The table below holds the elastic constant C12 and mean nearest-neighbour distance of 9 crystals of three elements, obtained from MACE-MPA-0 calculations performed in MACE 0.3.16.

```
crystal           C12 (GPa)  mean nearest-neighbour distance (Å)
AlCo2W (Heusler)      251.0                                 2.53
VAlCo2 (Heusler)      191.0                                 2.49
TiIn3N4 (Pm-3m)       131.5                                 2.32
MoSiGe (I4mm)         116.4                                 2.62
HfSnS4 (P-4m2)        114.4                                 2.50
MgZn5O6 (P3m1)        110.1                                 2.00
CdCoO2 (P4/mmm)        98.4                                 2.29
BaSnO3 (R-3)           86.5                                 2.20
Y2NiO4 (I4/mmm)        73.2                                 2.05
```

The highest elastic constant C12 belongs to AlCo2W (251.0 GPa), the lowest to Y2NiO4 (73.2 GPa). Crystals with a higher elastic constant C12 tend to have a larger mean nearest-neighbour distance as well. The trend does not hold for VAlCo2 and MoSiGe. Although the elastic constant C12 of VAlCo2 is higher (191.0 GPa versus 116.4 GPa), its mean nearest-neighbour distance, 2.49 Å, is smaller than that of MoSiGe, 2.62 Å. Averaged over the 3 crystals that contain cobalt, the elastic constant C12 is 180.1 GPa. The remaining crystals average 105.3 GPa.